### Calculated density, formation energy and density of states near the Fermi level of crystals that contain nitrogen

Below are 12 crystals that contain nitrogen with their density, formation energy and density of states near the Fermi level. The values come from PBEsol calculations in GPAW 26.7.0. The mean atomic mass is not a calculated result. It follows from the formula.

| crystal | structure | density (g/cm³) | formation energy (eV/atom) | mean atomic mass (u) | DOS within 0.2 eV of the Fermi level (states/eV per atom) |
|---|---|---|---|---|---|
| TaN | WC type | 15.194 | -1.331 | 97 | 0.0 |
| Hf2TaC2N | P-3m1 | 13.779 | -1.245 | 96 | 0.3 |
| ZrHf2NbN4 | I-4m2 | 11.001 | -1.738 | 75 | 0.4 |
| In2PN | P4/mmm | 6.855 | 0.363 | 69 | 0.4 |
| TaNb2N3 | Amm2 | 10.655 | -1.354 | 68 | 0.1 |
| TiWN2 | P4/mmm | 11.183 | -0.972 | 65 | 0.5 |
| MoN | P-62m | 8.640 | -0.380 | 55 | 0.8 |
| MoN | P6_3/mmc | 9.327 | -0.609 | 55 | 0.4 |
| TiMoN | I4_1md | 7.391 | -0.955 | 53 | 0.8 |
| VMo3N4 | P-3m1 | 8.634 | -0.771 | 49 | 0.4 |
| NbVN2 | P-6m2 | 7.558 | -1.233 | 43 | 0.3 |
| Ti2N | rutile | 5.028 | -1.454 | 37 | 0.5 |

There is a general tendency for the mean atomic mass to increase with the density. Compare MoN (P-62m) with In2PN: the density is 8.640 g/cm³ and 6.855 g/cm³ respectively, so MoN (P-62m) has the higher density, yet its mean atomic mass is lower (55 u against 69 u). Although the atoms of In2PN are heavier, it is the less dense of the two because they take up more room: 16.631 Å³ per atom against 10.567 Å³ for MoN (P-62m). The extremes of density are TaN with 15.194 g/cm³ and Ti2N with 5.028 g/cm³.